We calculated transverse speed of sound and elastic constant C11 for 10 crystals of space group P-62m. All values come from PET-OMat-S calculations carried out in UPET.

| crystal | transverse speed of sound (km/s) | C11 (GPa) |
|---|---|---|
| Zr6GaTe2 | 2.5 | 171.5 |
| Pd6Si2Ge | 2.0 | 212.7 |
| ThPtPb | 1.6 | 157.0 |
| ZrHfAl2Pd2 | 2.4 | 198.1 |
| Co3W3SiGe2 | 2.9 | 369.0 |
| VPtSi | 2.8 | 292.4 |
| Sc3Al3Ga2Ir | 3.4 | 175.7 |
| ThCoPb | 1.8 | 143.5 |
| LaCdIr | 1.7 | 116.3 |
| Fe6SiSn2 | 1.9 | 157.5 |

Crystals with a higher transverse speed of sound tend to have a higher elastic constant C11 as well, though not in every case. The comparison of Zr6GaTe2 with Pd6Si2Ge runs against the tendency: the transverse speed of sound of Zr6GaTe2 is higher (2.5 km/s against 2.0 km/s), whereas its elastic constant C11 is lower (171.5 GPa against 212.7 GPa).